# Table of mean nearest-neighbour distance, elastic constant C33 and minimum direct gap for crystals of two elements

Listed here are 9 crystals of two elements with their mean nearest-neighbour distance, elastic constant C33 and minimum direct gap. The values were calculated with LDA, using SIESTA 5.4.2.

```json
[
  {"crystal": "MgBr2", "structure": "R-3m", "mean nearest-neighbour distance (Å)": 2.6519, "C33 (GPa)": 30, "minimum direct gap (eV)": 4.317},
  {"crystal": "SnS2", "structure": "P6_3mc", "mean nearest-neighbour distance (Å)": 2.5857, "C33 (GPa)": 40, "minimum direct gap (eV)": 1.124},
  {"crystal": "PtS2", "structure": "P6_3mc", "mean nearest-neighbour distance (Å)": 2.3798, "C33 (GPa)": 48, "minimum direct gap (eV)": 0.820},
  {"crystal": "GaS", "structure": "R-3m", "mean nearest-neighbour distance (Å)": 2.3298, "C33 (GPa)": 42, "minimum direct gap (eV)": 1.594},
  {"crystal": "SiS2", "structure": "I-42d", "mean nearest-neighbour distance (Å)": 2.1404, "C33 (GPa)": 67, "minimum direct gap (eV)": 2.413},
  {"crystal": "HfO2", "structure": "rutile", "mean nearest-neighbour distance (Å)": 2.0589, "C33 (GPa)": 513, "minimum direct gap (eV)": 3.844},
  {"crystal": "TiO2", "structure": "I4_1/amd", "mean nearest-neighbour distance (Å)": 1.9147, "C33 (GPa)": 171, "minimum direct gap (eV)": 2.416},
  {"crystal": "AgH", "structure": "wurtzite", "mean nearest-neighbour distance (Å)": 1.8922, "C33 (GPa)": 165, "minimum direct gap (eV)": 1.999},
  {"crystal": "NaN3", "structure": "R-3m", "mean nearest-neighbour distance (Å)": 1.5053, "C33 (GPa)": 124, "minimum direct gap (eV)": 4.090}
]
```

Of the crystals listed, HfO2 has the highest elastic constant C33, at 513 GPa, and MgBr2 the lowest, at 30 GPa. Crystals with a larger mean nearest-neighbour distance tend to have a lower elastic constant C33, although the relation is not strict. The tendency does not hold for HfO2 and NaN3. With a mean nearest-neighbour distance of 2.0589 Å, HfO2 exceeds NaN3 (1.5053 Å), while its elastic constant C33 of 513 GPa is higher than the 124 GPa of NaN3. Crystals that contain sulfur, 4 in number, show a mean elastic constant C33 of 49 GPa, compared with 201 GPa for the rest.